**On the mean nearest-neighbour distance and density of crystals of space group P6_3/mmc that contain palladium**

The following table gathers calculated mean nearest-neighbour distance and density for 6 crystals of space group P6_3/mmc that contain palladium. The calculations were performed in VASP at the LDA level.

<table>
<tr><th>crystal</th><th>mean nearest-neighbour distance (Å)</th><th>density (g/cm³)</th></tr>
<tr><td>Pd</td><td>2.709</td><td>12.432</td></tr>
<tr><td>ZnPd3</td><td>2.683</td><td>11.493</td></tr>
<tr><td>InPd2</td><td>2.639</td><td>11.411</td></tr>
<tr><td>Pd2Ge</td><td>2.551</td><td>11.050</td></tr>
<tr><td>Cu3Pd</td><td>2.523</td><td>10.410</td></tr>
<tr><td>Pd2Si</td><td>2.509</td><td>9.800</td></tr>
</table>

The mean nearest-neighbour distance is largest for Pd, with 2.709 Å, and smallest for Pd2Si, with 2.509 Å. Ordered by mean nearest-neighbour distance, the crystals stand in exactly the same sequence as when ordered by density.